## Density, density of states near the Fermi level and mean nearest-neighbour distance across a set of crystals of three elements

This table covers 13 crystals of three elements. For each crystal it gives density, density of states near the Fermi level and mean nearest-neighbour distance. The values come from PBE calculations run in SIESTA.

<table>
<tr><th>crystal</th><th>structure</th><th>density (g/cm³)</th><th>DOS within 0.2 eV of the Fermi level (states/eV per atom)</th><th>mean nearest-neighbour distance (Å)</th></tr>
<tr><td>LiZnPd2</td><td>Heusler</td><td>8.555</td><td>0.175</td><td>2.62</td></tr>
<tr><td>CsMn2P2</td><td>I4/mmm</td><td>4.701</td><td>0.639</td><td>2.56</td></tr>
<tr><td>Cu2AgIr</td><td>P2/m</td><td>12.496</td><td>0.749</td><td>2.67</td></tr>
<tr><td>LiRhF6</td><td>R-3</td><td>3.638</td><td>0.746</td><td>1.92</td></tr>
<tr><td>VRuN2</td><td>P-6m2</td><td>7.948</td><td>0.761</td><td>2.08</td></tr>
<tr><td>Ti3Al4Pt</td><td>Pm</td><td>5.845</td><td>0.707</td><td>2.70</td></tr>
<tr><td>Zr3Cu4Pb2</td><td>P-62m</td><td>9.274</td><td>0.454</td><td>2.62</td></tr>
<tr><td>ZrMoS4</td><td>Cmmm</td><td>4.120</td><td>0.779</td><td>2.44</td></tr>
<tr><td>Ca2AgSn</td><td>Amm2</td><td>4.526</td><td>0.479</td><td>3.16</td></tr>
<tr><td>Al2CoIr</td><td>I4/mmm</td><td>9.882</td><td>0.409</td><td>2.55</td></tr>
<tr><td>Na6ZnTl2</td><td>C2/m</td><td>3.747</td><td>0.426</td><td>3.06</td></tr>
<tr><td>AlNi2As</td><td>Pmn2_1</td><td>6.664</td><td>0.323</td><td>2.38</td></tr>
<tr><td>Li2GaPd</td><td>F-43m</td><td>5.491</td><td>0.370</td><td>2.65</td></tr>
</table>

Of all crystals in the table, Ca2AgSn has the largest mean nearest-neighbour distance, with 3.16 Å. LiRhF6 has the smallest, with 1.92 Å. Knowing the density of states near the Fermi level of a crystal in this table says little about its mean nearest-neighbour distance. The density of states near the Fermi level is almost equal for Cu2AgIr (0.749 states/eV per atom) and VRuN2 (0.761 states/eV per atom). The mean nearest-neighbour distance, however, is 2.67 Å for the first and 2.08 Å for the second.